# Electron affinity, ionisation energy and band gap of films with (11-20) faces

Each row gives one of 7 films with (11-20) faces. The columns hold the electron affinity, ionisation energy and band gap, as calculated with HSE06@PBE in GPAW 26.7.0. Before these calculations, each structure had been relaxed with r2SCAN.

```
crystal          crystal structure             film  electron affinity (eV)  ionisation energy (eV)  band gap (eV)
KIO3(11-20)                    R3m            9.2 Å                     2.6                    6.94          4.351
SiGe(11-20)               wurtzite  5.9 Å, H-capped                     2.6                    5.45          2.848
MgCdSeS(11-20)                P3m1            4.2 Å                     3.3                    7.02          3.700
AlSb(11-20)               wurtzite            8.7 Å                     3.5                    5.37          1.862
GaInP2(11-20)                 P3m1           10.0 Å                     3.6                    5.69          2.065
Cd2PI(11-20)                  P3m1            8.7 Å                     3.7                    5.75          2.064
AlGa2As3(11-20)               P3m1           10.0 Å                     4.0                    5.46          1.424
```

A larger electron affinity usually goes with a smaller band gap here. This is a tendency, not a strict rule. Compare MgCdSeS(11-20) with SiGe(11-20). The electron affinity of MgCdSeS(11-20) is larger, at 3.3 eV versus 2.6 eV. Its band gap, at 3.700 eV versus 2.848 eV, is larger all the same.